For 8 crystals of space group Pm-3m, the volume per atom, longitudinal speed of sound and elastic constant C11 were calculated with PBE using Quantum ESPRESSO and are given below.

```
crystal  volume per atom (Å³)  longitudinal speed of sound (km/s)  C11 (GPa)
Ti4CN3                  9.705                               10.21        596
Sc3GaN4                11.165                                8.86        352
Nb4CN3                 10.897                                7.94        630
Zr3NbN4                11.775                                7.85        578
ScGa3N4                10.304                                7.65        304
ScRu3C                 13.519                                6.95        473
YIn3N4                 13.585                                6.11        255
Ca3GeN                 22.360                                5.87         98
```

With 630 GPa, the elastic constant C11 of Nb4CN3 is the highest in the table. That of Ca3GeN, 98 GPa, is the lowest. A general tendency is observed for the elastic constant C11 and the longitudinal speed of sound to rise together. An exception is formed by Zr3NbN4 and Sc3GaN4: Zr3NbN4 has the higher elastic constant C11 (578 GPa against 352 GPa), yet its longitudinal speed of sound is lower (7.85 km/s against 8.86 km/s). The mean elastic constant C11 is 566 GPa among the 3 crystals that contain carbon and 317 GPa among the others.